Table of computed mean nearest-neighbour distance and surface energy for films with (11-20) faces

For 9 films with (11-20) faces, the mean nearest-neighbour distance and surface energy given here were obtained from calculations with PET-MAD-S 1.6, performed in UPET.

| crystal | crystal structure | film | mean nearest-neighbour distance (Å) | surface energy (J/m²) |
|---|---|---|---|---|
| ZrC(11-20) | R3m | 6.6 Å | 2.1658 | 2.435 |
| HfTa(11-20) | R-3m | 6.1 Å | 2.8392 | 2.184 |
| Zr2SnC(11-20) | P6_3/mmc | 6.8 Å | 2.4072 | 2.084 |
| TaGaC2(11-20) | R3m | 8.6 Å | 1.9885 | 2.066 |
| Al3CuAg(11-20) | P3m1 | 8.5 Å | 2.5297 | 1.018 |
| Al3Ga2Sb5(11-20) | R3m | 4.3 Å | 2.6114 | 0.528 |
| Zn2BeS3(11-20) | P3m1 | 7.3 Å | 2.1648 | 0.492 |
| MgZn2CdS4(11-20) | P3m1 | 9.8 Å | 2.3375 | 0.477 |
| ZnCdTe2(11-20) | P3m1 | 6.6 Å | 2.6502 | 0.274 |

The largest mean nearest-neighbour distance in the table belongs to HfTa(11-20), with 2.8392 Å. The smallest mean nearest-neighbour distance is that of TaGaC2(11-20), with 1.9885 Å. In the present set, the surface energy offers no clear indication of the mean nearest-neighbour distance.